**Minimum direct gap, ionisation energy and surface energy for films that contain aluminium: calculated values**

Here we have 17 films that contain aluminium. Their minimum direct gap, ionisation energy and surface energy were computed with PBEsol, using VASP 6.6.1.

| crystal | crystal structure | film | minimum direct gap (eV) | ionisation energy (eV) | surface energy (J/m²) |
|---|---|---|---|---|---|
| Al2Ga3P5(11-20) | R3m | 5.8 Å | 0.46 | 5.52 | 0.977 |
| Al3Ga2AsP4(010) | Cm | 5.8 Å | 0.61 | 5.52 | 0.959 |
| Al2GaSb2As(010) | Imm2 | 19.1 Å | 0.62 | 4.79 | 0.657 |
| Al2InP3(100) | I-4m2 | 5.9 Å | 0.64 | 5.44 | 0.938 |
| AlGaInSb3(010) | Imm2 | 4.4 Å | 0.83 | 4.89 | 0.453 |
| AlInSbAs(11-20) | R3m | 8.6 Å | 1.04 | 4.94 | 0.434 |
| AlN(110) | rock salt | 10.0 Å | 1.09 | 4.57 | 3.434 |
| AlAuTe2(11-20) | P3m1 | 8.8 Å | 1.14 | 5.24 | −0.013 |
| Al2GaP3(100) | Imm2 | 7.7 Å | 1.50 | 5.64 | 0.946 |
| GaAlAs2(11-20) | P3m1 | 8.0 Å | 1.63 | 5.37 | 0.668 |
| GaAlN2(110) | P4/mmm | 8.3 Å | 1.73 | 4.40 | 1.236 |
| AlCuTe2(11-20) | R-3m | 7.9 Å | 1.75 | 5.14 | 0.427 |
| AlInO3(11-20) | R3c | 10.3 Å | 1.83 | 6.65 | 1.405 |
| ScAlCu2O4(010) | C2/m | 6.1 Å | 1.99 | 4.56 | 0.996 |
| Al2AsP(100) | Pmn2_1 | 3.9 Å | 2.12 | 5.86 | 0.713 |
| AlBiO3(11-20) | R-3 | 10.1 Å | 2.61 | 5.85 | 0.821 |
| AlPO4(100) | I-4 | 7.6 Å | 3.72 | 8.43 | 1.151 |

- Looking at the surface energy, AlN(110) sits at the top with 3.434 J/m², while AlAuTe2(11-20) is at the bottom with −0.013 J/m².
- The surface energy and the minimum direct gap appear to vary independently across this table.
- The surface energy hardly separates Al2Ga3P5(11-20) (0.977 J/m²) from ScAlCu2O4(010) (0.996 J/m²), while the minimum direct gap does: 0.46 eV for Al2Ga3P5(11-20), 1.99 eV for ScAlCu2O4(010).